**Point defects in crystals that contain iron: maximum atomic spin moment and gap between filled and empty levels**

Calculated values (r2SCAN, the unnamed code) of the maximum atomic spin moment and gap between filled and empty levels for 8 point defects in crystals that contain iron follow. Before these calculations, each structure was relaxed with PBE.

```
crystal        crystal structure                                            defect  max. spin moment of an atom (μB)  gap between filled and empty levels (eV)
SrFe2P4O14                   P-1  Fe-on-P antisite (site 2 of 2), cell of 42 atoms                               4.0                                      0.94
Na2FeO4                     Cmcm         O vacancy (4-fold site), cell of 27 atoms                               1.5                                      0.76
BiFeO3                       R3c                       O vacancy, cell of 29 atoms                               3.8                                      0.69
FeBiSO2                     P4mm               Bi-on-Fe antisite, cell of 30 atoms                               3.6                                      0.59
Fe2PbAs2H2O10               C2/m                                          16.7% Pt                               3.9                                      0.04
FeAgMo2O8                     P2                 Cu interstitial, cell of 25 atoms                               3.7                                      0.00
NbFeO4                     I-4m2                        Zn-doped, cell of 48 atoms                               3.8                                      0.00
FeAgC2O6                     R-3                       O vacancy, cell of 29 atoms                               3.6                                      0.00
```

Here gap between filled and empty levels and maximum atomic spin moment vary without a clear connection.